**Crystals of three elements: mean nearest-neighbour distance, longitudinal speed of sound and shear modulus**

Listed here are 14 crystals of three elements with their mean nearest-neighbour distance, longitudinal speed of sound and shear modulus, calculated with PET-OMat-S in UPET.

| crystal | structure | mean nearest-neighbour distance (Å) | longitudinal speed of sound (km/s) | shear modulus (GPa) |
|---|---|---|---|---|
| Mn3PdN | Pm-3m | 2.13 | 5.222 | 40.49 |
| Hf2Ti2N3 | R3m | 2.17 | 5.782 | 92.41 |
| TaNbC | P3m1 | 2.19 | 5.623 | 100.65 |
| Hf3CN2 | Cmmm | 2.28 | 5.929 | 163.54 |
| TiNi4As2 | P4_2/mnm | 2.39 | 5.469 | 53.04 |
| Pt4SiGe | P4/mmm | 2.50 | 4.161 | 56.26 |
| FeNi2Pd | Pmm2 | 2.53 | 5.081 | 80.73 |
| TiNbCo2 | P4/mmm | 2.56 | 5.777 | 62.12 |
| BeSnSe2 | R-3m | 2.65 | 3.775 | 14.45 |
| Mg4HgTe5 | I-4 | 2.83 | 3.249 | 10.30 |
| YCdGe | P6_3/mmc | 2.88 | 3.907 | 28.75 |
| Lu3Sc5Se | P-62m | 3.04 | 3.849 | 29.72 |
| Li2LaPb | Heusler | 3.09 | 3.248 | 24.68 |
| Li4MgBi3 | I4/mmm | 3.16 | 3.008 | 16.22 |

Crystals with a higher longitudinal speed of sound mostly have a higher shear modulus as well. Mn3PdN and Pt4SiGe go against this tendency. The longitudinal speed of sound of Mn3PdN is higher (5.222 km/s against 4.161 km/s), yet its shear modulus is lower (40.49 GPa against 56.26 GPa). At 163.54 GPa, the shear modulus of Hf3CN2 is the highest in the set. The shear modulus of Mg4HgTe5 is the lowest, at 10.30 GPa.